Calculated bulk modulus, mean nearest-neighbour distance, degree of spin polarisation near the Fermi level and density of states near the Fermi level for crystals that contain cobalt

Using VASP 6.6.1 at the PBEsol level, we calculated the bulk modulus, mean nearest-neighbour distance, degree of spin polarisation near the Fermi level and density of states near the Fermi level of 6 crystals that contain cobalt. The values are listed below.

\begin{tabular}{lrrrrr}
\hline
crystal & structure & bulk modulus (GPa) & mean nearest-neighbour distance (Å) & degree of spin polarisation (\%) & DOS within 0.2 eV of the Fermi level (states/eV per atom) \\
\hline
AlCo2Pt & Pmmm & 212.0 & 2.5059 & 62.98 & 1.2 \\
Co5Pd & P4/mmm & 229.0 & 2.4416 & 72.88 & 1.1 \\
CdCo3O4 & Pm-3m & 183.0 & 2.1757 & 87.81 & 1.6 \\
VAlCo2 & Heusler & 216.0 & 2.4611 & 79.31 & 0.5 \\
CoPb & CsCl type & 104.2 & 2.8094 & 22.88 & 0.7 \\
FeCo & WC type & 307.1 & 2.3859 & 11.88 & 1.7 \\
\hline
\end{tabular}

On the whole, the mean nearest-neighbour distance is smaller where the density of states near the Fermi level is higher. The trend does not hold everywhere. Compare AlCo2Pt and Co5Pd, with a density of states near the Fermi level of 1.2 states/eV per atom and 1.1 states/eV per atom respectively. Although AlCo2Pt has the higher density of states near the Fermi level, its mean nearest-neighbour distance of 2.5059 Å is larger than the 2.4416 Å found for Co5Pd.